Below are band gaps of 9 crystals of three elements, calculated with r2SCAN+rVV10 using VASP. Only the mean atomic mass is not calculated. It is fixed by the formula.

| crystal | band gap (eV) | mean atomic mass (u) |
|---|---|---|
| LaAgS2 (I4_1/amd) | 1.33 | 77.72 |
| NaScTe2 (P4/nmm) | 0.02 | 80.79 |
| YCuF4 (I-4) | 1.72 | 38.07 |
| LaYF6 (R-3) | 6.13 | 42.73 |
| Ge2Sb2Te5 (P-3m1) | 0.32 | 114.09 |
| SrTa2As4 (I422) | 0.00 | 107.03 |
| GaAl3N4 (P4/mmm) | 3.18 | 25.84 |
| Tl2PtSb2 (Immm) | 0.00 | 169.47 |
| Sr2Sb3P (P-3m1) | 0.00 | 95.25 |

Crystals with a larger band gap mostly have a lower mean atomic mass. The trend does not hold for Ge2Sb2Te5 and Sr2Sb3P. Although the band gap of Ge2Sb2Te5 is larger (0.32 eV versus 0.00 eV), its mean atomic mass is higher (114.09 u versus 95.25 u). For the 3 entries that contain antimony, the mean band gap comes to 0.11 eV, while the rest come to 2.06 eV.